## Table of density of states near the Fermi level and distance to the site's neighbours for point defects in crystals that contain nickel

This table collects calculated density of states near the Fermi level and distance to the site's neighbours for 11 point defects in crystals that contain nickel, obtained with r2SCAN in GPAW.

```
crystal     crystal structure                                           defect  DOS within 0.4 eV of the Fermi level (states/eV per atom)  mean distance to neighbours (Å)
Al6CoNi                 P-6m2                                         16.7% Zn                                                        0.2                            2.388
Al4CoNiRu2               Cmmm                                           25% Ir                                                        0.4                            2.719
Zr6NiTe2                P-62m                                         16.7% Hf                                                        0.6                            2.581
Li2InNi                 F-43m                                           25% Co                                                        0.5                            2.708
CoNiSi4                  R-3m                                           25% Ge                                                        0.2                            2.362
VNi2                     Immm  20% Nb, −0.5% biaxial strain in the (100) plane                                                        0.8                            2.565
Co2NiSi6                P-3m1                                         16.7% In                                                        0.3                            2.588
ZrNi2Si2               I4/mmm                                           25% Ga                                                        0.7                            2.338
Fe2Co3Ni3               P-4m2                                         16.7% Li                                                        0.7                            2.510
CoNiPt2Si2                R3m                                         12.5% Zn                                                        0.6                            2.444
NiPtIr2Si4                 Pm                                           25% Ga                                                        0.3                            2.580
```

- Of all entries, Al4CoNiRu2 with 25% Ir has the largest distance to the site's neighbours, 2.719 Å, and ZrNi2Si2 with 25% Ga the smallest, 2.338 Å.
- Across the table, knowing the distance to the site's neighbours of a crystal says little about its density of states near the Fermi level.
- The mean distance to the site's neighbours is 2.462 Å among the 5 crystals that contain silicon and 2.579 Å among the others.
- Almost the same distance to the site's neighbours (2.565 Å for VNi2 with 20% Nb, 2.580 Å for NiPtIr2Si4 with 25% Ga) goes with a clearly different density of states near the Fermi level (0.8 states/eV per atom against 0.3 states/eV per atom).